# Crystals of three elements: density of states near the Fermi level, Fermi velocity and volume per atom

Below are the calculated density of states near the Fermi level, Fermi velocity and volume per atom of 6 crystals of three elements. The calculations used HSE06 as implemented in the unnamed code. The mean atomic mass in the table comes from the formula of each crystal rather than from the calculations.

```
crystal	structure	DOS within 0.2 eV of the Fermi level (states/eV per atom)	mean Fermi velocity (×10⁵ m/s)	mean atomic mass (u)	volume per atom (Å³)
Ti2AlC	R-3m	0.224	5.97	33.68	13.769
LiPd2Sn	Heusler	0.318	10.83	84.62	15.544
ScVN2	R-3m	0.322	4.53	30.98	9.593
NiPd2Sn	Heusler	0.411	8.46	97.56	14.981
PdRuO2	R-3m	0.421	4.95	59.87	11.284
VAlNi2	Heusler	0.470	4.13	48.83	11.828
```

In most pairs of crystals, the one with the larger volume per atom also has the higher Fermi velocity. A departure from this pattern is seen for VAlNi2 and ScVN2. Their volumes per atom are 11.828 Å³ and 9.593 Å³, so VAlNi2 has the larger volume per atom, but the Fermi velocities are 4.13 ×10⁵ m/s and 4.53 ×10⁵ m/s, so the Fermi velocity of VAlNi2 is lower. The volume per atom ranges from 9.593 Å³ for ScVN2 to 15.544 Å³ for LiPd2Sn.